Density of states near the Fermi level and maximum shift of a host atom of copper interstitials

Listed here are 9 copper interstitials together with their density of states near the Fermi level and maximum shift of a host atom, each obtained from a PBEsol calculation in VASP.

```
crystal    crystal structure                             defect  DOS within 0.4 eV of the Fermi level (states/eV per atom)  max. shift of a host atom (Å)
GeSn                    P3m1  Cu interstitial, cell of 25 atoms                                                        0.1                            0.1
HfTiCuSb3               Pmm2  Cu interstitial, cell of 25 atoms                                                        0.6                            0.3
MgCuSb          half-Heusler  Cu interstitial, cell of 25 atoms                                                        0.2                            0.1
Sn                   diamond  Cu interstitial, cell of 33 atoms                                                        0.2                            0.0
LuZnCuAs2               P3m1  Cu interstitial, cell of 31 atoms                                                        0.2                            0.2
Cu                       hcp  Cu interstitial, cell of 37 atoms                                                        0.3                            1.2
Al5AsP2N2                R3m  Cu interstitial, cell of 31 atoms                                                        0.1                            1.3
LaCu5                 P6/mmm  Cu interstitial, cell of 37 atoms                                                        0.5                            1.0
WSiC2                 P6_3mc  Cu interstitial, cell of 33 atoms                                                        0.4                            0.8
```

No clear connection between the density of states near the Fermi level and the maximum shift of a host atom can be seen among these crystals.